Calculations with VASP at the PBE level furnish the densities of the 9 crystals of space group P4/mmm that contain oxygen collected in the following table. Unlike the other columns, the mean atomic mass is fixed by the formula alone and was not calculated.

```
crystal  mean atomic mass (u)  density (g/cm³)
Mg2SO                      24              2.8
Ca2AlO                     31              1.9
Ca4AlO                     34              1.8
Zn2GaO2                    46              4.9
HoO3                       53              7.2
InGe2O2                    58              4.6
RhO                        59              9.4
LaHfO                     111              9.3
CdBi3O                    151              8.8
```

There is a general tendency for the mean atomic mass to be higher in those crystals whose density is higher. The tendency does not hold for Mg2SO and Ca4AlO. Although the density of Mg2SO is higher (2.8 g/cm³ as against 1.8 g/cm³), its mean atomic mass of 24 u is lower than the 34 u of Ca4AlO.

With a volume per atom of 30.8 Å³, against 14.1 Å³ for Mg2SO, Ca4AlO is the less dense crystal, and this difference accounts for the result despite the heavier atoms of Ca4AlO. Another case of this kind concerns RhO and CdBi3O. Although the density of RhO is higher (9.4 g/cm³, as opposed to 8.8 g/cm³ for CdBi3O), its mean atomic mass is lower, namely 59 u against 151 u. The atoms of CdBi3O take up more room than those of RhO, at 28.4 Å³ per atom against 10.5 Å³. That is why CdBi3O is the less dense of the two, even though its atoms are heavier on average. At 9.4 g/cm³, the density of RhO is the highest in the table, whereas that of Ca4AlO, at 1.8 g/cm³, is the lowest. Although the density of RhO, 9.4 g/cm³, is close to that of LaHfO, 9.3 g/cm³, their mean atomic masses differ markedly, at 59 u and 111 u.